## Computed values: volume per atom and formation energy of crystals that contain nitrogen

This table holds calculated volume per atom and formation energy for 13 crystals that contain nitrogen. The method was SevenNet-l3i5+D3(BJ), run in SevenNet. Mean atomic mass depends only on the formula. It is not a result of the calculations.

```
crystal,structure,volume per atom (Å³),formation energy (eV/atom),mean atomic mass (u)
Os2P2NCl,Pc,13.8,0.05,81.98
Y3AlGa2In2N8,C222,12.3,-0.76,48.43
YSc2In2N5,C2/m,12.5,-1.15,47.85
AlGa4InN6,Cm,11.9,-0.64,42.06
Al2GaInN4,Cm,11.9,-0.86,36.82
Ga3AlN4,Cm,11.2,-0.84,36.52
HfSi4GeN8,Pm,11.8,-1.04,33.97
GaAlN2,Pmn2_1,10.9,-1.08,31.18
Al5InN6,R3,11.1,-1.25,27.81
Sc4AlN5,C2/m,10.7,-1.91,27.68
YAl4N5,Immm,9.6,-1.30,26.69
Si5GeN8,R-3m,8.5,-0.96,23.22
LiMgN,P4_2/mmc,10.0,-0.75,15.08
```

The mean atomic mass tends to follow the volume per atom. It is mostly higher where the volume per atom is larger. YSc2In2N5 and Y3AlGa2In2N8 break the tendency. With 12.5 Å³, the volume per atom of YSc2In2N5 is larger than the 12.3 Å³ of Y3AlGa2In2N8. Its mean atomic mass, 47.85 u, is lower than the 48.43 u of Y3AlGa2In2N8. The volume per atom ranges from 8.5 Å³ for Si5GeN8 to 13.8 Å³ for Os2P2NCl.